Logged here are 15 crystals that contain aluminium with their formation energy and mean nearest-neighbour distance, computed at the SevenNet-l3i5 level using SevenNet 0.13.0. The column of mean atomic mass comes from the chemical formula, not from the calculations.

| crystal | structure | formation energy (eV/atom) | mean atomic mass (u) | mean nearest-neighbour distance (Å) |
|---|---|---|---|---|
| Al2GaSb2As | P3m1 | -0.2190 | 74 | 2.598 |
| ScAl | CsCl type | -0.4682 | 36 | 2.927 |
| Al2Cd4AgIr | R3m | -0.0905 | 100 | 2.723 |
| AlBiO3 | R-3c | -2.0680 | 57 | 2.021 |
| TiAl | R-3m | -0.2884 | 37 | 2.865 |
| Al5Ir | I4/mcm | -0.5302 | 55 | 2.583 |
| LuScAl2O6 | P2_1/c | -3.1205 | 37 | 1.853 |
| YAlNi | P-62m | -0.6246 | 58 | 2.692 |
| Ga3AlAs4 | Pmm2 | -0.3889 | 67 | 2.487 |
| Zr3Al3C5 | P6_3/mmc | -0.5953 | 38 | 2.153 |
| LuScAl2O6 | P-6m2 | -2.8071 | 37 | 2.052 |
| AlGa3In2Sb6 | Cm | -0.1250 | 100 | 2.723 |
| Lu3AlO6 | R-3 | -3.5178 | 65 | 2.023 |
| Al7Co4Ni3 | P3m1 | -0.1396 | 43 | 2.441 |
| AlGaSnO5 | P2/m | -2.1135 | 37 | 1.913 |

Mean nearest-neighbour distance and formation energy broadly go together here: a larger mean nearest-neighbour distance usually comes with a higher formation energy. ScAl goes against this: its mean nearest-neighbour distance is larger than that of Al7Co4Ni3 (2.927 Å against 2.441 Å), yet its formation energy is lower (-0.4682 eV/atom against -0.1396 eV/atom). Of the crystals listed, ScAl has the largest mean nearest-neighbour distance, at 2.927 Å, whilst LuScAl2O6 (P2_1/c) has the smallest, at 1.853 Å. Mean nearest-neighbour distance hardly separates AlBiO3 from Lu3AlO6 (2.021 Å and 2.023 Å), whereas formation energy does so clearly (-2.0680 eV/atom and -3.5178 eV/atom).